Maximum zone-centre phonon frequency without LO shift, minimum optical phonon frequency and lattice parameter a of crystals of the Cu3Au type

For 12 crystals of the Cu3Au type, we calculated the maximum zone-centre phonon frequency without LO shift, minimum optical phonon frequency and lattice parameter a with PET-OMat-S, running UPET. Here is what came out.

```
crystal,"max. phonon at Γ, no LO shift (cm⁻¹)",min. optical phonon at Γ (cm⁻¹),a (Å)
Nb3Ag,220,136,4.1717
MnNi3,287,211,3.5565
CaBi3,127,49,4.9988
MnBe3,580,448,3.2534
Cu3Pd,233,145,3.7100
Al3Au,277,73,4.0332
CrIr3,177,113,3.8178
LuPd3,168,107,4.0761
Mg3Zn,278,116,4.3256
NbZn3,234,145,3.9421
IrRu3,158,119,3.8223
NiPd3,222,138,3.8509
```

On the whole, the minimum optical phonon frequency goes down as the lattice parameter a goes up, although some crystals may not fit the trend. A case that breaks the pattern is Nb3Ag next to CrIr3. Its lattice parameter a is larger, 4.1717 Å compared with 3.8178 Å, and still its minimum optical phonon frequency is higher, 136 cm⁻¹ compared with 113 cm⁻¹.